# Results for crystals that contain silicon: formation energy, Poisson's ratio, Debye temperature and linear thermal expansion coefficient at 300 K

The following values are calculated, not measured: formation energy, Poisson's ratio, Debye temperature and linear thermal expansion coefficient at 300 K for 6 crystals that contain silicon, obtained with PBEsol in VASP.

| crystal | structure | formation energy (eV/atom) | Poisson's ratio | elastic Debye temperature (K) | linear thermal expansion at 300 K (×10⁻⁶/K) |
|---|---|---|---|---|---|
| Mg8Si3Pb | Pm-3m | -0.1224 | 0.21 | 413.82 | 14.96 |
| SrAg2Si2 | I4/mmm | -0.3570 | 0.26 | 342.39 | 14.92 |
| CaGaSiH | P3m1 | -0.4303 | 0.19 | 464.80 | 14.40 |
| NiIr3Si8 | Pm-3m | -0.5590 | 0.38 | 332.10 | 7.25 |
| Hf2SiGeS2 | P-4m2 | -1.2147 | 0.22 | 433.03 | 8.31 |
| Cu2SiO3 | Cmc2_1 | -1.5111 | 0.37 | 290.77 | 8.43 |

As a rule, though not without exceptions, a larger linear thermal expansion coefficient at 300 K goes together with a higher formation energy in this table. This does not hold for Cu2SiO3 and NiIr3Si8. Although the linear thermal expansion coefficient at 300 K of Cu2SiO3 is larger (8.43 ×10⁻⁶/K compared with 7.25 ×10⁻⁶/K), its formation energy is lower (-1.5111 eV/atom compared with -0.5590 eV/atom). The highest formation energy in the table belongs to Mg8Si3Pb (-0.1224 eV/atom), and the lowest to Cu2SiO3 (-1.5111 eV/atom).